# Calculated defect formation energy and gap between filled and empty levels: point defects in crystals that contain gallium

Calculated defect formation energy and gap between filled and empty levels are given here for 11 point defects in crystals that contain gallium. The method is PBE, and the program is Quantum ESPRESSO.

```
crystal	crystal structure	defect	defect formation energy (eV)	gap between filled and empty levels (eV)
Sc2AlGaN4	R3m	Sc-on-Ga antisite, cell of 32 atoms	-3.72	0.693
Al2Ga3InP6	P3m1	In-on-Ga antisite (site 2 of 3), cell of 36 atoms	0.44	1.021
Al5GaP6	Cm	Ga-on-Al antisite (site 1 of 5), cell of 36 atoms	0.44	1.811
Y2AlGa2InN6	P1	N vacancy (site 6 of 6), cell of 35 atoms	2.61	0.086
Al3Ga2As2P3	Cm	As-on-Al antisite (next to 4 P), cell of 30 atoms	2.62	0.557
GaInAg2S4	I-4	Ag-on-Ga antisite, cell of 32 atoms	2.82	0.000
AlGaPN	P3m1	Ga vacancy, cell of 35 atoms	2.98	0.000
GaAlN2	P3m1	N vacancy (next to 1 Al and 3 Ga), cell of 31 atoms	3.62	0.000
Al5GaN6	Cm	Al interstitial, cell of 37 atoms	8.05	0.394
MgGaInO4	R3m	Ga vacancy, cell of 27 atoms	8.56	0.000
AlGaO3	Cm	Ga vacancy (6-fold site), cell of 29 atoms	9.12	0.000
```

A larger gap between filled and empty levels mostly goes with a lower defect formation energy. This is a tendency, not a strict rule. Compare the Al interstitial in Al5GaN6 with the Ag-on-Ga antisite in GaInAg2S4. The gap between filled and empty levels of the Al interstitial in Al5GaN6 is larger: 0.394 eV against 0.000 eV. The defect formation energy of the Al interstitial in Al5GaN6 is higher: 8.05 eV against 2.82 eV. The 4 crystals that contain phosphorus have a mean gap between filled and empty levels of 0.847 eV. For the others the mean is 0.168 eV.

Each defect is neutral. Atoms added or removed are taken from or given to the pure elements.